The following table gives the energy above the bulk, layer spacing and mean nearest-neighbour distance of 13 sheets that contain selenium, as calculated with MACE-MPA-0+D3(BJ) in MACE.

```
crystal          form  energy above the bulk (J/m²)  layer spacing (Å)  mean nearest-neighbour distance (Å)
LiSbSe2      2 layers                           0.6            11.7231                                 2.67
HfPt2Se6     2 layers                           0.6             6.0181                                 2.54
Pt2SnSe3S3   2 layers                           0.6             5.5842                                 2.45
ScBiTeSe2    3 layers                           0.5             9.6374                                 2.83
PtSiTeSe2S   2 layers                           0.5             5.8044                                 2.43
HfSe2        4 layers                           0.5             6.0329                                 2.67
BiSb3Te3Se3  2 layers                           0.5             9.7870                                 2.90
ZrSe2        4 layers                           0.4             6.1019                                 2.69
SiSeS        2 layers                           0.4             5.9645                                 2.36
Bi2Se2S      2 layers                           0.4             9.4108                                 2.88
GaInSe2      3 layers                           0.3             8.3200                                 2.58
GaIn3Se4     2 layers                           0.3             8.4736                                 2.60
Al2TeSe      2 layers                           0.3             8.2107                                 2.54
```

In most cases, a larger layer spacing was accompanied by a larger mean nearest-neighbour distance. A comparison of LiSbSe2 and Bi2Se2S gave a contrary result: LiSbSe2 had a larger layer spacing (11.7231 Å, against 9.4108 Å for Bi2Se2S), but its mean nearest-neighbour distance was smaller (2.67 Å, against 2.88 Å). GaIn3Se4 and ZrSe2 also departed from the tendency: the layer spacing of GaIn3Se4 was larger (8.4736 Å compared with 6.1019 Å), but its mean nearest-neighbour distance (2.60 Å) was smaller than the mean nearest-neighbour distance of ZrSe2 (2.69 Å). The mean nearest-neighbour distance ranged from 2.36 Å for SiSeS to 2.90 Å for BiSb3Te3Se3.